Computed defect formation energy, maximum shift of a host atom and outward shift of the neighbours across cadmium vacancies

The table lists the defect formation energy, maximum shift of a host atom and outward shift of the neighbours of 18 cadmium vacancies, calculated with SevenNet-l3i5 in SevenNet 0.13.0.

| crystal | crystal structure | defect | defect formation energy (eV) | max. shift of a host atom (Å) | mean outward shift of neighbours (Å) |
|---|---|---|---|---|---|
| CdO | zinc blende | Cd vacancy, cell of 31 atoms | 2.1 | 0.31 | 0.3 |
| ZnCdO2 | Pmm2 | Cd vacancy, +1% biaxial strain in the (100) plane, cell of 31 atoms | 4.0 | 0.20 | 0.2 |
| ScInCdO4 | R3m | Cd vacancy, cell of 27 atoms | 4.3 | 0.14 | 0.1 |
| CaCd3O4 | P4/mmm | Cd vacancy (site 2 of 2), cell of 31 atoms | 3.3 | 0.16 | 0.1 |
| In2CdO4 | spinel | Cd vacancy, cell of 27 atoms | 5.1 | 0.09 | 0.1 |
| SrCd2As2 | P-3m1 | Cd vacancy, +1.2% biaxial strain in the (0001) plane, cell of 29 atoms | 1.3 | 0.18 | 0.0 |
| Cd2SeS | P3m1 | Cd vacancy (next to 4 S), cell of 31 atoms | 3.1 | 0.13 | -0.1 |
| ZnCd6Se3S4 | R3m | Cd vacancy (site 4 of 6), cell of 41 atoms | 3.3 | 0.16 | -0.1 |
| MgCdS2 | P3m1 | Cd vacancy, cell of 35 atoms | 3.2 | 0.28 | -0.1 |
| Zn2Cd4PdPt | Pmm2 | Cd vacancy (site 1 of 4), cell of 31 atoms | 0.7 | 0.33 | -0.1 |
| MgCd5S6 | P3m1 | Cd vacancy (site 5 of 5), cell of 47 atoms | 3.2 | 0.17 | -0.1 |
| ZnCdSeS | P3m1 | Cd vacancy (next to 3 S and 1 Se), cell of 31 atoms | 3.0 | 0.20 | -0.2 |
| CdSe | wurtzite | Cd vacancy, cell of 35 atoms | 2.6 | 0.22 | -0.2 |
| BeCd3Se2S2 | P3m1 | Cd vacancy (next to 4 Se), cell of 31 atoms | 2.4 | 0.34 | -0.2 |
| MgZnCd4Se6 | Cm | Cd vacancy (site 4 of 4), cell of 35 atoms | 2.7 | 0.33 | -0.2 |
| CdHgSeS | R3m | Cd vacancy, cell of 27 atoms | 2.5 | 0.31 | -0.3 |
| ZnCd2SeS2 | P3m1 | Cd vacancy (next to 1 S and 3 Se), cell of 23 atoms | 2.6 | 0.34 | -0.3 |
| Cd4Te3Se | R3m | Cd vacancy (site 1 of 2), −3% biaxial strain in the (111) plane, cell of 31 atoms | 0.9 | 0.35 | -0.3 |

In most cases, a higher defect formation energy goes with a smaller maximum shift of a host atom. The tendency does not hold for the Cd vacancy in MgZnCd4Se6 and the Cd vacancy in SrCd2As2. Although the Cd vacancy in MgZnCd4Se6 has the higher defect formation energy, 2.7 eV compared with 1.3 eV, its maximum shift of a host atom of 0.33 Å is larger than the 0.18 Å of the Cd vacancy in SrCd2As2. The Cd vacancy in ZnCdO2 and the Cd vacancy in Cd2SeS form a further exception: the Cd vacancy in ZnCdO2 has the higher defect formation energy (4.0 eV against 3.1 eV), yet its maximum shift of a host atom is larger than that of the Cd vacancy in Cd2SeS (0.20 Å against 0.13 Å).

All defects are neutral, and their energies refer to atoms exchanged with the pure elements.